# The band gap and maximum zone-centre phonon frequency without LO shift of crystals of space group C2/m

Each of the 11 crystals of space group C2/m in the table has its band gap and maximum zone-centre phonon frequency without LO shift from a calculation with PBE, run in VASP.

| crystal | band gap (eV) | max. phonon at Γ, no LO shift (cm⁻¹) |
|---|---|---|
| Y2ScInN4 | 0.962 | 554.4 |
| Y2Si2O7 | 4.870 | 1049.4 |
| Ti3SiO8 | 1.465 | 794.2 |
| NaTi2BiO6 | 2.807 | 829.0 |
| NbW2Si6 | 0.000 | 398.4 |
| Sc3AlN4 | 0.323 | 652.9 |
| Nb2Mo3 | 0.000 | 242.7 |
| Mg4ZrSiO8 | 3.127 | 704.4 |
| In3Sn2 | 0.000 | 98.0 |
| SiSn3O8 | 1.019 | 749.0 |
| SiGe3O8 | 1.887 | 815.6 |

- Of all entries, Y2Si2O7 shows the highest maximum zone-centre phonon frequency without LO shift and In3Sn2 the lowest maximum zone-centre phonon frequency without LO shift.
- In general, the band gap is larger where the maximum zone-centre phonon frequency without LO shift is higher, though not in every case.
- Ti3SiO8 and Mg4ZrSiO8 go against the tendency. With 794.2 cm⁻¹ against 704.4 cm⁻¹, the maximum zone-centre phonon frequency without LO shift of Ti3SiO8 is higher, while its band gap, 1.465 eV, is smaller than that of Mg4ZrSiO8, 3.127 eV.